I calculated the band gap and density of 9 crystals that contain gallium with PBEsol, using Quantum ESPRESSO 7.5, and collected the results in the table below.

```
crystal,band gap (eV),density (g/cm³)
Ga2AsN (Pmc2_1),0.00,5.81
AlGaBiAs (P3m1),0.00,5.83
Ga4SbAs3 (P3m1),0.00,5.38
TaGaO2 (R-3m),0.00,9.22
Al2GaBi3 (P3m1),0.00,6.50
NaGaO2 (P6_3/mmc),1.21,4.19
MgGa2O4 (R3m),2.59,5.25
Sc4Al3GaO12 (R3),4.33,4.26
GaPO4 (I-4),4.83,3.06
```

As a rule, the density is lower where the band gap is larger, though not in every case. MgGa2O4 has a larger band gap than NaGaO2 (2.59 eV against 1.21 eV), yet its density is higher (5.25 g/cm³ against 4.19 g/cm³). In this table TaGaO2 reaches the highest density, 9.22 g/cm³, while GaPO4 has the lowest density, 3.06 g/cm³.